Calculations with PBE in VASP supply the band gap, longitudinal speed of sound, elastic constant C12 and transverse speed of sound of the 9 crystals of space group Pm-3m that contain selenium gathered in the following table.

\begin{tabular}{lrrrr}
\hline
crystal & band gap (eV) & longitudinal speed of sound (km/s) & C12 (GPa) & transverse speed of sound (km/s) \\
\hline
K8Te3Se & 2.036 & 3.102 & 8 & 1.72 \\
K8SeS3 & 2.242 & 3.990 & 10 & 2.22 \\
Ba4TeSe3 & 1.891 & 3.509 & 12 & 2.01 \\
Pb4Se3S & 0.324 & 3.286 & 14 & 1.87 \\
Sn4Se3S & 0.000 & 3.966 & 15 & 2.24 \\
Mg4Se3S & 1.880 & 5.693 & 36 & 3.41 \\
Mg3ZnSe4 & 0.000 & 5.024 & 38 & 2.94 \\
MgZn3Se4 & 0.000 & 4.476 & 45 & 2.46 \\
Zn4Se3S & 0.000 & 4.526 & 54 & 2.42 \\
\hline
\end{tabular}

The 3 crystals that contain zinc have a mean band gap of 0.000 eV, the others one of 1.395 eV. As a rule, the band gap tends to be smaller where the elastic constant C12 is higher. One exception is K8SeS3: its elastic constant C12 is higher than that of K8Te3Se (10 GPa against 8 GPa), yet its band gap, 2.242 eV, is larger than that of K8Te3Se, 2.036 eV.